## Computed maximum shift of a host atom, defect formation energy, maximum gap near the Fermi level and outward shift of the neighbours for point defects in crystals that contain platinum

For 7 point defects in crystals that contain platinum, the table gives the maximum shift of a host atom, defect formation energy, maximum gap near the Fermi level and outward shift of the neighbours as calculated with PBE in CP2K.

```
crystal,crystal structure,defect,max. shift of a host atom (Å),defect formation energy (eV),max. gap near the Fermi level (eV),mean outward shift of neighbours (Å)
PtSe2,–,"Pt-on-Se antisite, sheet, cell of 36 atoms",0.028,1.46,1.380,0.01
PtSnSeS3,Ima2,"Se-on-S antisite (next to 2 Pt and 1 Sn), cell of 24 atoms",0.043,0.09,0.509,0.02
KPt2Se3,R-3m,"K vacancy, cell of 23 atoms",0.080,2.72,0.866,-0.02
K2PtC2,P-3m1,"Pt vacancy, cell of 29 atoms",0.117,2.15,0.980,0.00
PtS,P4_2/mmc,"Pt vacancy, −0.75% biaxial strain in the (001) plane, cell of 31 atoms",0.166,0.64,0.293,-0.05
Rb2PtBr6,Fm-3m,"Br vacancy, cell of 35 atoms",0.197,1.38,0.445,-0.03
PdPtS4,–,"Pt vacancy, sheet, cell of 35 atoms",1.141,4.57,0.535,-0.35
```

Crystals with a larger outward shift of the neighbours tend to have a smaller maximum shift of a host atom. The tendency does not hold for the Se-on-S antisite in PtSnSeS3 and the Pt-on-Se antisite in PtSe2: the outward shift of the neighbours of the Se-on-S antisite in PtSnSeS3 is larger (0.02 Å against 0.01 Å), but its maximum shift of a host atom, 0.043 Å, is larger than that of the Pt-on-Se antisite in PtSe2, 0.028 Å. Among the crystals, 3 contain selenium. Their mean maximum shift of a host atom is 0.050 Å, that of the others 0.405 Å. In the table, the largest maximum shift of a host atom belongs to the Pt vacancy in PdPtS4 (1.141 Å) and the smallest maximum shift of a host atom to the Pt-on-Se antisite in PtSe2 (0.028 Å). Energies are for neutral defects whose atoms are exchanged with the pure elements.